For 9 crystals of space group Cm, the formation energies were calculated with PBEsol using Quantum ESPRESSO, and the results are gathered in the following table. It should be kept in mind that the mean atomic mass is determined by the formula and is not an outcome of the calculations.

| crystal | formation energy (eV/atom) | mean atomic mass (u) |
|---|---|---|
| Hf2Ti2NbN5 | −1.80 | 62 |
| Al3In2BN6 | −0.77 | 34 |
| VMo2Si5Ge | −0.51 | 51 |
| Ga3In3As4P2 | −0.24 | 76 |
| La2Al6AuPt | −0.76 | 83 |
| In2Cd3SnO8 | −1.35 | 58 |
| AlGa2InP4 | −0.37 | 51 |
| Si3GeC4 | −0.11 | 26 |
| ZrTi7N4 | −1.45 | 40 |

The formation energy offers little guidance as to the mean atomic mass here, since the two show no clear connection across the table. Al3In2BN6 and La2Al6AuPt have nearly the same formation energy, −0.77 eV/atom and −0.76 eV/atom, yet their values of mean atomic mass differ clearly, at 34 u and 83 u.